# Data set of crystals of space group P3m1: mean nearest-neighbour distance and estimated Vickers hardness

Each row of the table is one of 10 crystals of space group P3m1, and the columns give its mean nearest-neighbour distance and estimated Vickers hardness. The numbers were calculated in UPET with PET-OMat-S.

| crystal | mean nearest-neighbour distance (Å) | estimated Vickers hardness (GPa) |
|---|---|---|
| GaInSb2 | 2.75 | 3 |
| Ga8Sb7P | 2.59 | 4 |
| Ga3InAs4 | 2.52 | 5 |
| Al3BSbP3 | 2.32 | 5 |
| Al3AsPN | 2.17 | 6 |
| AlInP2 | 2.43 | 6 |
| Al2InP3 | 2.41 | 6 |
| Al2GaIn3N6 | 1.99 | 11 |
| B6Sb5As | 2.23 | 13 |
| Al6PN5 | 1.94 | 14 |

As a rule, the estimated Vickers hardness is lower where the mean nearest-neighbour distance is larger. This is a tendency, not a strict law. AlInP2 and Al3BSbP3 are an example where the tendency fails: the mean nearest-neighbour distance of AlInP2 is larger (2.43 Å against 2.32 Å), and still its estimated Vickers hardness, 6 GPa, is higher than the 5 GPa found for Al3BSbP3. The largest mean nearest-neighbour distance here is that of GaInSb2, 2.75 Å, and the smallest is that of Al6PN5, 1.94 Å.